## Crystals that contain mercury: shear modulus and longitudinal speed of sound

The following table holds calculated values. It gives the shear modulus and longitudinal speed of sound for 15 crystals that contain mercury. The calculations used PBEsol in the unnamed code.

| crystal | structure | shear modulus (GPa) | longitudinal speed of sound (km/s) |
|---|---|---|---|
| Zn2HgO3 | R-3m | 22.46 | 4.400 |
| HgP4 | P2_1/c | 20.83 | 3.810 |
| ZnCdHg4S6 | Cm | 17.75 | 3.579 |
| Mg2ZnHgTe3S | Cm | 15.56 | 3.547 |
| ZnCd3HgSe5 | Cm | 17.09 | 3.531 |
| CuAgHgSnSe4 | I-4 | 16.88 | 3.514 |
| CdHg2SeS2 | Cmc2_1 | 15.27 | 3.341 |
| HgPbSeS | P4/mmm | 23.25 | 3.233 |
| MgCdHg3Se5 | Imm2 | 14.36 | 3.224 |
| CdHg2Se2S | Cmc2_1 | 14.65 | 3.219 |
| ZnCd2HgTe4 | Cm | 15.93 | 3.181 |
| Hg4SeS3 | Pmm2 | 15.13 | 3.173 |
| MgCd2HgTe4 | I-4 | 13.31 | 3.138 |
| Hg3TeSeS | Imm2 | 13.55 | 2.938 |
| LiCuHgPbTe4 | I-4 | 11.01 | 2.749 |

Crystals with a higher longitudinal speed of sound mostly have a higher shear modulus as well. Compare Mg2ZnHgTe3S with HgPbSeS. The longitudinal speed of sound is higher for Mg2ZnHgTe3S (3.547 km/s against 3.233 km/s). The shear modulus is lower for Mg2ZnHgTe3S (15.56 GPa against 23.25 GPa). This runs against the tendency.

The tendency also fails for CdHg2SeS2 and ZnCd2HgTe4. Here CdHg2SeS2 has a higher longitudinal speed of sound (3.341 km/s versus 3.181 km/s). Its shear modulus, however, is lower (15.27 GPa versus 15.93 GPa). HgPbSeS has the highest shear modulus in the table, at 23.25 GPa. LiCuHgPbTe4 has the lowest, at 11.01 GPa.